Calculated surface energy and density of states near the Fermi level for films that contain copper

Values of surface energy and density of states near the Fermi level for 10 films that contain copper are given below. They were computed with VASP using PBEsol.

| crystal | crystal structure | film | surface energy (J/m²) | DOS within 0.2 eV of the Fermi level (states/eV per atom) |
|---|---|---|---|---|
| HfTiCu2Ge2(100) | I4mm | 5.5 Å | 2.256 | 0.9 |
| NbCu(10-10) | NiAs type | 13.8 Å | 1.230 | 0.7 |
| Al5Cu3Ru2(110) | C2/m | 4.0 Å | 1.980 | 0.6 |
| NiCu2Pt(110) | Pmm2 | 6.3 Å | 1.843 | 1.3 |
| TiCoCu2(110) | P4mm | 4.3 Å | 1.801 | 0.6 |
| ZrHfCu(100) | I4mm | 4.7 Å | 2.111 | 1.4 |
| CuBi(10-10) | NiAs type | 7.5 Å | 0.544 | 0.3 |
| CoCu5Pt(010) | Cm | 3.9 Å | 2.018 | 0.8 |
| MnCu2Sn(001) | Cmcm | 8.6 Å | 1.183 | 0.5 |
| NiCu5(010) | Cmmm | 15.9 Å | 1.776 | 0.4 |

The highest density of states near the Fermi level in the table is that of ZrHfCu(100) (1.4 states/eV per atom), the lowest that of CuBi(10-10) (0.3 states/eV per atom). Crystals with a higher density of states near the Fermi level tend to have a higher surface energy. NiCu2Pt(110) departs from the tendency relative to CoCu5Pt(010): density of states near the Fermi level 1.3 states/eV per atom against 0.8 states/eV per atom, surface energy 1.843 J/m² against 2.018 J/m². Its surface energy is thus lower although its density of states near the Fermi level is higher.